# Computed volume per atom and density for crystals of three elements

For 9 crystals of three elements, we calculated the volume per atom and density with MACE-MPA-0, using MACE. The results are collected in the table below. We include the mean atomic mass for reference. It is obtained from the formula, not computed.

<table>
<tr><th>crystal</th><th>mean atomic mass (u)</th><th>volume per atom (Å³)</th><th>density (g/cm³)</th></tr>
<tr><td>MnPd2Sb (Heusler)</td><td>97.4</td><td>17.0</td><td>9.52</td></tr>
<tr><td>Al3Ga2Sb5 (I-4m2)</td><td>82.9</td><td>29.8</td><td>4.61</td></tr>
<tr><td>Zr2HfS3 (R32)</td><td>76.2</td><td>17.5</td><td>7.23</td></tr>
<tr><td>AlNi6Bi (Pmm2)</td><td>73.5</td><td>12.6</td><td>9.67</td></tr>
<tr><td>SrHf3O6 (R3m)</td><td>71.9</td><td>13.3</td><td>8.99</td></tr>
<tr><td>Cs2SnCl6 (Fm-3m)</td><td>66.4</td><td>34.6</td><td>3.18</td></tr>
<tr><td>Fe4SiGe3 (R3)</td><td>58.7</td><td>12.2</td><td>7.96</td></tr>
<tr><td>MgSc2O4 (spinel)</td><td>25.5</td><td>12.2</td><td>3.46</td></tr>
<tr><td>LiTiO3 (P4mm)</td><td>20.6</td><td>11.9</td><td>2.86</td></tr>
</table>

The mean atomic mass and the volume per atom largely go together in this set: a higher mean atomic mass usually comes with a larger volume per atom. Compare MnPd2Sb and Cs2SnCl6. MnPd2Sb has the higher mean atomic mass, 97.4 u against 66.4 u, yet the volume per atom of MnPd2Sb, at 17.0 Å³, is smaller than the 34.6 Å³ of Cs2SnCl6. Splitting the table, we find a mean volume per atom of 12.5 Å³ for the 3 crystals that contain oxygen and of 20.6 Å³ for all others. The volume per atom is largest for Cs2SnCl6 (34.6 Å³) and smallest for LiTiO3 (11.9 Å³).